### How point defects in crystals that contain nitrogen compare in maximum atomic spin moment and maximum gap near the Fermi level

The maximum atomic spin moment and maximum gap near the Fermi level of 7 point defects in crystals that contain nitrogen fill the table below. None of these numbers is measured. The unnamed code computes them all with r2SCAN+rVV10. Before these calculations, PBEsol relaxes the crystal structures.

| crystal | crystal structure | defect | max. spin moment of an atom (μB) | max. gap near the Fermi level (eV) |
|---|---|---|---|---|
| AlGaIn2N4 | P2_1 | Fe-doped, cell of 32 atoms | 3.571 | 0.948 |
| Nb2Ag2N3F3 | C2 | 25% Co | 1.773 | 0.638 |
| Ge2SiN4 | Pm | Si vacancy (site 2 of 2), cell of 41 atoms | 0.774 | 2.237 |
| SiGeSnN4 | Cm | Ge vacancy (6-fold site), cell of 27 atoms | 0.503 | 0.923 |
| HfGe2N4 | Cc | C-doped, cell of 28 atoms | 0.387 | 0.986 |
| Mg4Si2GeSnN8 | P1 | Mg vacancy (site 2 of 4), cell of 31 atoms | 0.386 | 2.328 |
| BN | wurtzite | N interstitial, cell of 37 atoms | 0.324 | 3.131 |

The table shows an opposing tendency: a larger maximum gap near the Fermi level usually goes with a smaller maximum atomic spin moment. With a maximum gap near the Fermi level of 0.948 eV, Fe-doped AlGaIn2N4 outranks Nb2Ag2N3F3 with 25% Co at 0.638 eV. Its maximum atomic spin moment, however, comes out larger: 3.571 μB for Fe-doped AlGaIn2N4 against 1.773 μB for Nb2Ag2N3F3 with 25% Co. The N interstitial in BN has the largest maximum gap near the Fermi level in the table, 3.131 eV, while Nb2Ag2N3F3 with 25% Co has the smallest, 0.638 eV.